Calculations with optB88-vdW, run in SIESTA 5.4.2, provide the volume per atom and formation energy of the 8 crystals of three elements below.

| crystal | structure | volume per atom (Å³) | formation energy (eV/atom) |
|---|---|---|---|
| HfTi3O8 | I-42m | 10.39 | -3.4767 |
| ZnFeNi2 | Pmmm | 11.52 | -0.1686 |
| BaSnO3 | cubic perovskite | 14.83 | -2.5646 |
| ScVSi2 | Pmn2_1 | 15.67 | -0.5500 |
| TaNb4As5 | C2/m | 18.78 | -0.2520 |
| Ga4AsP3 | Amm2 | 21.98 | -0.3926 |
| In6AsP5 | Cm | 27.42 | -0.2228 |
| Ba3AgN | P6_3/mmc | 33.10 | -0.6015 |

The volume per atom ranges from 10.39 Å³ for HfTi3O8 to 33.10 Å³ for Ba3AgN. In these crystals, the volume per atom does not follow the formation energy in any clear way.